**Notes on minimum direct gaps in crystals of space group Cm**

Table of minimum direct gaps, calculated with PBE in FLEUR MaX-R8.1, covering 16 crystals of space group Cm. These calculations use geometries relaxed earlier with PBEsol. Mean atomic masses were taken from the formulae and are not outputs of the runs.

```
crystal     minimum direct gap (eV)  mean atomic mass (u)
InSbTe3                       0.674                 123.9
Cd4Se3S                       0.751                  89.8
Ge2SnSe3                      0.245                  83.5
Ge6Te2Se3S                    0.315                  80.0
Ge4TeSeS2                     0.279                  70.2
Al3In5AsP7                    1.269                  59.2
Al3InAs3P                     1.522                  56.4
Al4SbAs2P                     1.022                  51.3
YSc2In3N6                     1.176                  50.6
TaNbO5                        2.881                  50.6
LaY3O6                        4.257                  50.2
Ga3InN4                       1.035                  47.5
Si5Ge3                        0.825                  44.8
AlGa5N6                       2.282                  38.3
ScAlInN3                      1.813                  38.1
AlGa3O6                       2.786                  33.2
```

Range of minimum direct gap: from 0.245 eV for Ge2SnSe3 up to 4.257 eV for LaY3O6. Most crystals with a larger minimum direct gap have a lower mean atomic mass, but the trend is not strict.

Al3InAs3P goes against this: its minimum direct gap is larger than that of Si5Ge3 (1.522 eV against 0.825 eV), yet its mean atomic mass of 56.4 u is higher than the 44.8 u of Si5Ge3. Mean minimum direct gap: 3.308 eV for the 3 crystals that contain oxygen, 1.016 eV for the rest. Whether every crystal here can be made is not something these calculations show. Some are purely on paper.